Computed values of density of states near the Fermi level and substitution energy, point defects in crystals that contain rhodium

We ran r2SCAN calculations in VASP 6.6.1 for 9 point defects in crystals that contain rhodium. The table gives the resulting density of states near the Fermi level and substitution energy for each of them.

```
crystal	crystal structure	defect	DOS within 0.4 eV of the Fermi level (states/eV per atom)	substitution energy (eV)
Rh	fcc	Sc-doped, cell of 27 atoms	1.284	-2.205
Cr3Rh	Pm-3n	Ni-doped, cell of 32 atoms	1.351	-0.054
Pt5Rh	P4/mmm	Pd-doped, cell of 54 atoms	1.472	0.051
ThRh2Si2	I4/mmm	Al-doped, cell of 25 atoms	0.503	0.401
RhGe	P2_13	As-doped, cell of 32 atoms	0.255	0.458
AlRh	CsCl type	Pt-doped, cell of 32 atoms	0.361	0.518
LiRh2Si2	P4/mbm	Ge-doped, cell of 30 atoms	0.240	0.690
InRh	CsCl type	Pb-doped, cell of 32 atoms	0.529	1.568
Al3Rh2Ru	P4/mmm	Pb-doped, cell of 24 atoms	0.257	3.708
```

In most cases, the crystal with the higher substitution energy has the lower density of states near the Fermi level. An exception: Pb-doped InRh has a substitution energy of 1.568 eV and As-doped RhGe one of 0.458 eV, so the substitution energy of Pb-doped InRh is higher. Even so, the density of states near the Fermi level of Pb-doped InRh (0.529 states/eV per atom) is higher than that of As-doped RhGe (0.255 states/eV per atom). Likewise, Pd-doped Pt5Rh does not follow the tendency when set beside Sc-doped Rh. Its substitution energy (0.051 eV) is higher than that of Sc-doped Rh (-2.205 eV), while its density of states near the Fermi level (1.472 states/eV per atom) is higher than that of Sc-doped Rh (1.284 states/eV per atom). Looking at the substitution energy column, the values range from -2.205 eV for Sc-doped Rh up to 3.708 eV for Pb-doped Al3Rh2Ru.

These are neutral defects. Their energies are calculated for atoms exchanged with the pure elements.